For 10 crystals of two elements, we calculated the density, minimum direct gap and mean nearest-neighbour distance with revPBE+D3(BJ), using Quantum ESPRESSO. The results are collected in the table below. The mean atomic mass in the table is not a calculated quantity. It follows directly from the chemical formula.

| crystal | density (g/cm³) | mean atomic mass (u) | minimum direct gap (eV) | mean nearest-neighbour distance (Å) |
|---|---|---|---|---|
| SiO2 (P3_121) | 2.710 | 20 | 6.41 | 1.6200 |
| ZnCl2 (P4_2/nmc) | 3.207 | 45 | 3.93 | 2.2903 |
| NaBr (rock salt) | 3.330 | 51 | 4.51 | 2.9493 |
| CdCl2 (P4_2/nmc) | 4.045 | 61 | 2.76 | 2.5360 |
| BeTe (wurtzite) | 5.317 | 68 | 2.90 | 2.3996 |
| ZnTe (zinc blende) | 5.775 | 96 | 1.48 | 2.6218 |
| CdTe (wurtzite) | 5.806 | 120 | 0.87 | 2.8140 |
| GeO2 (rutile) | 6.058 | 35 | 1.55 | 1.8943 |
| CuBr (rock salt) | 6.525 | 72 | 1.51 | 2.6330 |
| AgBr (rock salt) | 6.685 | 94 | 2.77 | 2.8570 |

The minimum direct gap ranges from 0.87 eV for CdTe to 6.41 eV for SiO2. The mean atomic mass and the minimum direct gap largely run against each other here: a higher mean atomic mass usually comes with a smaller minimum direct gap. Compare BeTe and GeO2. BeTe has the higher mean atomic mass, 68 u against 35 u, yet the minimum direct gap of BeTe, at 2.90 eV, is larger than the 1.55 eV of GeO2. Averaged over the 3 crystals that contain tellurium, the minimum direct gap is 1.75 eV. For the remaining crystals it is 3.35 eV.